This table holds calculated Young's modulus and Debye temperature for 14 crystals that contain antimony. The method was PET-OMat-S, and the program UPET.

| crystal | structure | Young's modulus (GPa) | elastic Debye temperature (K) |
|---|---|---|---|
| ErSbO4 | I-4m2 | 134 | 374.82 |
| Ga4InSb2As3 | Imm2 | 73 | 258.29 |
| Al4Sb3As | P3m1 | 74 | 293.88 |
| InPd2Sb | Pmn2_1 | 66 | 199.02 |
| ZnPbSbP | Pmm2 | 53 | 197.82 |
| Al4SbAsP2 | Amm2 | 94 | 391.86 |
| ErY3Ni4Sb4 | P-43m | 148 | 336.47 |
| GaIn3Sb4 | P-43m | 47 | 188.39 |
| In2Ni3Pd3Sb2 | Pmm2 | 76 | 224.94 |
| Na4Au2SbAs | Amm2 | 30 | 160.70 |
| AlGaSbP | Pmm2 | 89 | 331.75 |
| InNi2Sb | P4/mmm | 32 | 148.12 |
| Co3Cu3Sb2 | Amm2 | 126 | 315.28 |
| Ga2InSb2As | Imm2 | 66 | 237.09 |

A higher Debye temperature mostly goes together with a higher Young's modulus in this table. An exception is found in Ga4InSb2As3 and In2Ni3Pd3Sb2: the Debye temperature of Ga4InSb2As3 is higher (258.29 K against 224.94 K), but its Young's modulus of 73 GPa is lower than the 76 GPa of In2Ni3Pd3Sb2. Al4SbAsP2 and ErY3Ni4Sb4 form a further pair that does not follow the tendency. For Al4SbAsP2 the Debye temperature is 391.86 K and for ErY3Ni4Sb4 it is 336.47 K, so the Debye temperature of Al4SbAsP2 is higher. The Young's modulus of Al4SbAsP2, 94 GPa, is still lower than that of ErY3Ni4Sb4, 148 GPa. The Young's modulus ranges from 30 GPa for Na4Au2SbAs to 148 GPa for ErY3Ni4Sb4.